The band gap, electron affinity and ionisation energy shown here were obtained from PBE calculations in SIESTA for 12 films that contain tellurium. The atomic positions and cell shapes came from an earlier relaxation with PBEsol.

| crystal | crystal structure | film | band gap (eV) | electron affinity (eV) | ionisation energy (eV) |
|---|---|---|---|---|---|
| MgTe(10-10) | wurtzite | 15.8 Å | 2.6 | 3.209 | 5.83 |
| Zn5TeSe2S2(11-20) | R3m | 6.0 Å | 2.4 | 3.096 | 5.52 |
| MgHgTeSe(11-20) | R3m | 6.7 Å | 1.7 | 3.685 | 5.36 |
| ZnCdTe2(11-20) | R3m | 4.4 Å | 2.5 | 2.764 | 5.29 |
| Cd5Te4Se(010) | R3m | 9.1 Å | 1.6 | 3.622 | 5.25 |
| MgHg4Te5(100) | I-4m2 | 9.2 Å | 1.1 | 3.950 | 5.09 |
| CdSiTeC(11-20) | P3m1 | 3.9 Å | 1.5 | 3.535 | 5.05 |
| HgTe(10-10) | wurtzite | 8.0 Å | 1.0 | 3.939 | 4.94 |
| Ge4Te2SeS(010) | Cm | 8.0 Å | 0.7 | 3.970 | 4.63 |
| Mn3Cd2Te5(11-20) | R3m | 4.5 Å | 0.5 | 4.082 | 4.59 |
| BaHfTe3(100) | Pnma | 4.0 Å | 0.3 | 4.095 | 4.38 |
| SrTe(110) | rock salt | 9.4 Å | 2.1 | 1.847 | 3.91 |

Crystals with a larger band gap tended to have a smaller electron affinity. MgTe(10-10) and SrTe(110) went against this. With 2.6 eV, MgTe(10-10) had a larger band gap than SrTe(110), which had 2.1 eV. Even so, the electron affinity of MgTe(10-10), 3.209 eV, was larger than that of SrTe(110), 1.847 eV.